### Computed maximum atomic spin moment and band gap on the k-point mesh across crystals that contain indium

This table collects calculated maximum atomic spin moment and band gap on the k-point mesh for 13 crystals that contain indium, obtained with r2SCAN in VASP. A prior relaxation with PBE+U provided the crystal structures for these calculations. Zero stands for any gap under 0.1 eV. The mean atomic mass requires no calculation beyond the formula itself.

| crystal | structure | mean atomic mass (u) | max. spin moment of an atom (μB) | gap on the k-point mesh (eV) |
|---|---|---|---|---|
| Mn6InO8 | R-3m | 38 | 4.3 | 0.00 |
| Cr2Ga2In2O9 | Pbam | 41 | 2.9 | 0.00 |
| Mn2GaInO5 | P6_3/mmc | 42 | 4.5 | 0.00 |
| In2Ni2O5 | Cmcm | 47 | 1.6 | 0.00 |
| V4InO10 | C2/m | 32 | 0.4 | 0.00 |
| Cr2In2O7 | R-3m | 41 | 2.8 | 0.00 |
| Sr2VInO5 | Ima2 | 47 | 1.8 | 0.26 |
| Mn2InAgO6 | C2/c | 43 | 3.6 | 0.40 |
| MnInCu2F7 | Imma | 39 | 4.6 | 0.53 |
| Sr2MnInO5 | Ima2 | 47 | 3.6 | 0.96 |
| NaInCoF6 | P321 | 35 | 2.8 | 2.03 |
| BaCrInO4 | P-6 | 53 | 2.9 | 2.05 |
| LiInNiF6 | P-31c | 33 | 1.8 | 3.23 |

A mean band gap on the k-point mesh of 0.37 eV holds for the 10 crystals that contain oxygen, and a mean of 1.93 eV for all others. Sorting by mean atomic mass gives no clear order in band gap on the k-point mesh.